# Change in volume per atom, distance to the site's neighbours, gap between filled and empty levels and maximum atomic spin moment for a set of chromium-doped crystals

We calculated the change in volume per atom, distance to the site's neighbours, gap between filled and empty levels and maximum atomic spin moment of 9 chromium-doped crystals. The method was r2SCAN+rVV10, and the program was the unnamed code. The results fill the table below.

```
crystal  crystal structure                      defect  change in volume (%)  mean distance to neighbours (Å)  gap between filled and empty levels (eV)  max. spin moment of an atom (μB)
MnSnO3                 R-3  Cr-doped, cell of 40 atoms                  -2.4                           2.0022                                      0.00                             4.142
CuInS2               I-42d  Cr-doped, cell of 40 atoms                   1.1                           2.4239                                      0.00                             3.835
ZnSnP2               I-42d  Cr-doped, cell of 32 atoms                  -1.9                           2.3151                                      0.45                             2.327
CaF2              fluorite  Cr-doped, cell of 24 atoms                  -1.3                           2.2894                                      1.51                             3.443
BiFeO3                 R3c  Cr-doped, cell of 40 atoms                  -2.4                           2.0847                                      1.71                             3.873
Ca2VO3                C2/m  Cr-doped, cell of 48 atoms                   0.3                           2.2159                                      1.07                             3.311
ZnTe           zinc blende  Cr-doped, cell of 32 atoms                   0.5                           2.6879                                      0.00                             3.823
NiMoO4                P2/c  Cr-doped, cell of 24 atoms                  -0.3                           1.9737                                      0.00                             2.473
ZnS                 P6_3mc  Cr-doped, cell of 36 atoms                   0.5                           2.3742                                      0.00                             3.450
```

Cr-doped ZnTe has the largest distance to the site's neighbours in the table, at 2.6879 Å. Cr-doped NiMoO4 has the smallest, at 1.9737 Å. Sort the crystals by change in volume per atom, and the distance to the site's neighbours mostly climbs along with it. The tendency does not hold for Cr-doped Ca2VO3 and Cr-doped ZnSnP2. With 0.3 % against -1.9 %, Cr-doped Ca2VO3 has the larger change in volume per atom, but with 2.2159 Å against 2.3151 Å, its distance to the site's neighbours is smaller.